# Calculated mean nearest-neighbour distance, density, maximum zone-centre phonon frequency without LO shift and formation energy of crystals that contain oxygen

Listed are 7 crystals that contain oxygen with their mean nearest-neighbour distance, density, maximum zone-centre phonon frequency without LO shift and formation energy, as calculated by SevenNet-l3i5 in SevenNet 0.13.0.

| crystal | structure | mean nearest-neighbour distance (Å) | density (g/cm³) | max. phonon at Γ, no LO shift (cm⁻¹) | formation energy (eV/atom) |
|---|---|---|---|---|---|
| CaTaNb2O6 | Amm2 | 2.0705 | 6.5 | 644.22 | −2.23 |
| HfNbO4 | I-4m2 | 2.0650 | 6.6 | 527.78 | −2.93 |
| InCu7O4 | P2/m | 1.8982 | 6.3 | 616.36 | −0.46 |
| NbAlO4 | P-4m2 | 1.9176 | 5.0 | 671.24 | −2.51 |
| SiGe2SnO8 | Pmmm | 1.8851 | 5.8 | 874.40 | −1.74 |
| SrZrAl2O6 | R32 | 1.9735 | 5.2 | 752.17 | −2.97 |
| BaLaAgTeO6 | F-43m | 2.1871 | 6.7 | 661.68 | −1.80 |

On the whole, the mean nearest-neighbour distance is larger where the density is higher, although the tendency is not strict. One departure from this is found for InCu7O4 compared with SrZrAl2O6. The density is higher for InCu7O4 (6.3 g/cm³ against 5.2 g/cm³), but the mean nearest-neighbour distance is smaller (1.8982 Å against 1.9735 Å). At the ends of the range of the density stand BaLaAgTeO6 (6.7 g/cm³) and NbAlO4 (5.0 g/cm³).

Calculations of this kind do not show whether all of these crystals can be made, and some of them exist only on paper.